For 8 films with (110) faces, we calculated the work function and density of states near the Fermi level with revPBE, using SIESTA 5.4.2. The results are collected in the table. Note the two steps: the structures were relaxed with PBEsol, and the properties were calculated afterwards with a different method.

| crystal | crystal structure | film | work function (eV) | DOS within 0.2 eV of the Fermi level (states/eV per atom) |
|---|---|---|---|---|
| Hf6Al2CN(110) | C2/m | 6.3 Å | 2.83 | 0.89 |
| Mn2ZnAl(110) | P4/mmm | 5.8 Å | 3.92 | 0.78 |
| Sc2TaN3(110) | – | 10 Å, Ta at the surface | 3.52 | 0.47 |
| InB2N3(110) | – | 8 Å, In at the surface | 3.38 | 0.25 |
| Sc2TiN3(110) | – | 10 Å, Ti at the surface | 3.08 | 0.39 |
| MnNi(110) | CsCl type | 12.2 Å | 4.27 | 0.59 |
| FeCo4(110) | I4/mmm | 3.5 Å | 4.14 | 1.18 |
| Si2GeC(110) | Pmn2_1 | 9.2 Å | 4.14 | 0.23 |

If you sort the crystals by work function, the density of states near the Fermi level column shows no clear pattern. The largest work function in the table belongs to MnNi(110) and the smallest work function to Hf6Al2CN(110). Among the crystals in the table, 4 contain nitrogen. Their mean work function is 3.20 eV, compared with 4.12 eV for all others.